**Minimum direct gaps of crystals of space group P2 that contain oxygen: calculated values**

Calculations with WC in SIESTA provided the minimum direct gaps of the 8 crystals of space group P2 that contain oxygen collected in the following table. The atomic positions and cell shapes were taken from earlier relaxations carried out with PBEsol. The mean atomic mass requires no calculation of the crystal, since it is fixed by the chemical formula.

| crystal | mean atomic mass (u) | minimum direct gap (eV) |
|---|---|---|
| TaNbIn2O8 | 52.6 | 3.470 |
| NbIn2SbO8 | 47.7 | 2.334 |
| NbVIn2O8 | 41.8 | 2.213 |
| SnCO4 | 32.5 | 1.721 |
| SiGe3O8 | 31.2 | 2.343 |
| GeCO4 | 24.8 | 3.760 |
| TiSiO4 | 23.3 | 3.986 |
| SiCO4 | 17.3 | 6.532 |

Crystals with a larger minimum direct gap generally have a lower mean atomic mass, although the relation is not strict. TaNbIn2O8 and SnCO4 do not follow the tendency. The minimum direct gap is 3.470 eV for TaNbIn2O8 and 1.721 eV for SnCO4, so larger for TaNbIn2O8, while the mean atomic mass of TaNbIn2O8 (52.6 u) is higher than that of SnCO4 (32.5 u). NbIn2SbO8 and SiGe3O8 have nearly the same minimum direct gap, 2.334 eV and 2.343 eV, yet their mean atomic masses differ clearly, at 47.7 u and 31.2 u.